### Point defects in crystals that contain oxygen compared by maximum atomic spin moment and maximum gap near the Fermi level

This table collects 15 point defects in crystals that contain oxygen together with their maximum atomic spin moment and maximum gap near the Fermi level. The values come from calculations with LDA, run in GPAW. The crystal structures themselves come from an earlier relaxation with r2SCAN, a separate method.

```
crystal	crystal structure	defect	max. spin moment of an atom (μB)	max. gap near the Fermi level (eV)
CO2	P4_12_12	Li interstitial, cell of 25 atoms	0.163	2.97
Rb2MoO4	C2/m	Cl-doped, cell of 28 atoms	0.595	3.29
Ca3WO6	P2_1/c	8.33% Cl	0.509	2.89
MgZn2O3	P-3m1	Zn vacancy, cell of 23 atoms	0.176	2.15
Al2O3	R-3c	P-doped, cell of 40 atoms	0.282	2.89
BaZrO3	I4/mcm	16.7% N	0.275	1.75
NbPO5	P4/nmm	Sn-doped, cell of 28 atoms	0.370	3.05
InBO3	R-3c	In vacancy, cell of 39 atoms	0.181	2.82
CdHClO	P6_3mc	P-doped, cell of 32 atoms	0.211	1.29
Ba2ZnWO6	Fm-3m	Ta-doped, cell of 40 atoms	0.055	2.86
GeO2	Pbcn	N-doped, cell of 24 atoms	0.297	0.98
CaCO3	R-3c	Ca vacancy, cell of 39 atoms	0.096	4.93
YTaGe2O8	I-4m2	Ge vacancy (site 2 of 2), cell of 35 atoms	0.441	2.78
In2CdO4	spinel	Cd vacancy, cell of 27 atoms	0.272	0.93
SiO2	P3_221	16.7% Au	0.192	2.48
```

The maximum atomic spin moment runs from 0.055 μB for Ta-doped Ba2ZnWO6 up to 0.595 μB for Cl-doped Rb2MoO4. If you compare the maximum atomic spin moment with the maximum gap near the Fermi level, no clear pattern shows up in this table.